### Calculated values of mean nearest-neighbour distance, electron affinity, ionisation energy and surface energy across films that contain arsenic

This table summarises the mean nearest-neighbour distance, electron affinity, ionisation energy and surface energy of 9 films that contain arsenic. Each value comes from a PBEsol calculation run in VASP 6.6.1.

```
crystal	crystal structure	film	mean nearest-neighbour distance (Å)	electron affinity (eV)	ionisation energy (eV)	surface energy (J/m²)
In2SbAs(11-20)	R3m	8.9 Å	2.675	4.022	4.7	0.441
GaInAs2(100)	Pmn2_1	12.4 Å	2.485	4.106	5.0	0.489
Ga2In3Sb2As3(11-20)	R3m	8.6 Å	2.576	3.961	4.8	0.459
Ga2In3AsP4(010)	Imm2	6.1 Å	2.454	4.897	4.9	0.759
GaIn4As2P3(11-20)	R3m	4.2 Å	2.463	3.675	5.3	0.491
BaRu2As2(101)	I4/mmm	3.9 Å	2.590	4.270	4.3	1.404
Ga3In2SbAs4(100)	I-4m2	8.4 Å	2.518	3.977	4.5	0.543
Al3AsP2(010)	Imm2	5.9 Å	2.361	5.232	5.4	1.029
In3SbAsP(010)	Imm2	6.5 Å	2.628	4.586	4.7	0.557
```

- At 5.232 eV, the electron affinity of Al3AsP2(010) is the largest in the set. At the other end, GaIn4As2P3(11-20) has an electron affinity of 3.675 eV.
- The electron affinity and the surface energy broadly move together: crystals with a larger electron affinity mostly show a higher surface energy.
- The tendency does not hold for In2SbAs(11-20) and GaIn4As2P3(11-20). The electron affinity is 4.022 eV for In2SbAs(11-20) and 3.675 eV for GaIn4As2P3(11-20), while the surface energy is 0.441 J/m² and 0.491 J/m² respectively, so the surface energy of In2SbAs(11-20) is lower.
- The mean electron affinity is 4.598 eV among the 4 crystals that contain phosphorus and 4.067 eV among the rest.